## Calculated band gaps of crystals that contain bromine

GPAW calculations with PBE0@PBE gave the band gaps of the 11 crystals that contain bromine in the table. Structures were relaxed beforehand with PBEsol. Mean atomic masses come from the chemical formulas, not from the calculations.

| crystal | mean atomic mass (u) | band gap (eV) |
|---|---|---|
| NaBrO3 (P2_13) | 30.18 | 6.9 |
| Rb2BrClO6 (Cm) | 38.23 | 6.2 |
| K3LiBr4 (Pm-3m) | 55.48 | 6.0 |
| Li4I3Br (Pm-3m) | 61.05 | 5.9 |
| Cs3I2Br (Cmmm) | 122.07 | 5.7 |
| LiBr (CsCl type) | 43.42 | 4.9 |
| KTlBr2 (P-3m1) | 100.82 | 4.7 |
| SrLi4Se2Br2 (P4/mmm) | 48.13 | 4.5 |
| Cs2CdPbBr3Cl3 (R3m) | 93.15 | 3.7 |
| Cs2Pb2I3Br3 (Cmmm) | 130.06 | 2.5 |
| Ag4IBr3 (Pm-3m) | 99.76 | 2.4 |

NaBrO3 has the largest band gap in the table (6.9 eV), and Ag4IBr3 has the smallest band gap (2.4 eV). A larger band gap generally goes with a lower mean atomic mass here, though not in every case. An exception: Cs3I2Br has a larger band gap than SrLi4Se2Br2 (5.7 eV against 4.5 eV), yet its mean atomic mass is higher (122.07 u against 48.13 u).